Computed maximum shift of a host atom and outward shift of the neighbours for a set of point defects in crystals that contain silicon

Listed below are the maximum shift of a host atom and outward shift of the neighbours of 6 point defects in crystals that contain silicon, each of them calculated at the WC level with SIESTA 5.4.2.

| crystal | crystal structure | defect | max. shift of a host atom (Å) | mean outward shift of neighbours (Å) |
|---|---|---|---|---|
| Si | R-3 | Si vacancy (site 1 of 2), cell of 31 atoms | 1.146 | -0.40 |
| SiSn3O8 | Cmmm | O vacancy (next to 3 Sn), cell of 23 atoms | 0.241 | -0.12 |
| Zn2SiO4 | I-42d | Zn vacancy, cell of 27 atoms | 0.148 | 0.05 |
| NiSi2 | fluorite | Ni vacancy, cell of 23 atoms | 0.126 | -0.09 |
| TiSiO4 | F-43m | Si vacancy, cell of 23 atoms | 0.060 | -0.06 |
| Si3N4 | Fd-3m | N vacancy, cell of 27 atoms | 0.053 | 0.00 |

The maximum shift of a host atom and the outward shift of the neighbours tend to run in opposite directions here: a larger maximum shift of a host atom usually goes together with a smaller outward shift of the neighbours. The Zn vacancy in Zn2SiO4 runs against this tendency: its maximum shift of a host atom of 0.148 Å is larger than that of the Si vacancy in TiSiO4 (0.060 Å), yet its outward shift of the neighbours, 0.05 Å, is larger than the -0.06 Å found for the Si vacancy in TiSiO4. Within this set, the Zn vacancy in Zn2SiO4 has the largest outward shift of the neighbours, at 0.05 Å, whereas the Si vacancy in Si has the smallest outward shift of the neighbours, at -0.40 Å.